In a series of unnamed-code calculations with r2SCAN, the density, minimum direct gap and mean nearest-neighbour distance were determined for 10 crystals that contain oxygen, and the table summarizes the outcome.

<table>
<tr><th>crystal</th><th>structure</th><th>density (g/cm³)</th><th>minimum direct gap (eV)</th><th>mean nearest-neighbour distance (Å)</th></tr>
<tr><td>CaLi2SiO4</td><td>I-42m</td><td>2.97</td><td>6.7</td><td>1.811</td></tr>
<tr><td>LiGaO2</td><td>Pna2_1</td><td>4.21</td><td>4.0</td><td>1.874</td></tr>
<tr><td>MgGa2O4</td><td>R3m</td><td>5.28</td><td>3.3</td><td>1.931</td></tr>
<tr><td>HfTiO4</td><td>C2/m</td><td>6.34</td><td>3.4</td><td>1.964</td></tr>
<tr><td>K2WO4</td><td>C2/m</td><td>4.24</td><td>5.4</td><td>2.037</td></tr>
<tr><td>Li2GaInO4</td><td>C2/m</td><td>5.49</td><td>3.8</td><td>2.039</td></tr>
<tr><td>Ca2HfSnO6</td><td>C2/m</td><td>6.19</td><td>4.8</td><td>2.110</td></tr>
<tr><td>ZrHf3O8</td><td>P4/mmm</td><td>9.64</td><td>4.0</td><td>2.192</td></tr>
<tr><td>BaSrZrHfO6</td><td>P2/m</td><td>6.84</td><td>4.1</td><td>2.219</td></tr>
<tr><td>Ba4CaO5</td><td>I4/m</td><td>5.63</td><td>2.6</td><td>2.567</td></tr>
</table>

Of all the crystals listed, ZrHf3O8 shows the highest density (9.64 g/cm³) and CaLi2SiO4 the lowest (2.97 g/cm³). As a rule, though not without exceptions, the crystals with a higher density are also those with a larger mean nearest-neighbour distance. An exception to the trend appears when HfTiO4 is compared with Li2GaInO4. The density of HfTiO4, 6.34 g/cm³, is higher than that of Li2GaInO4, 5.49 g/cm³, and still its mean nearest-neighbour distance is smaller, 1.964 Å against 2.039 Å. A second departure from this tendency appears for ZrHf3O8 and Ba4CaO5: although ZrHf3O8 has the higher density (9.64 g/cm³ against 5.63 g/cm³), its mean nearest-neighbour distance of 2.192 Å is smaller than the 2.567 Å found for Ba4CaO5.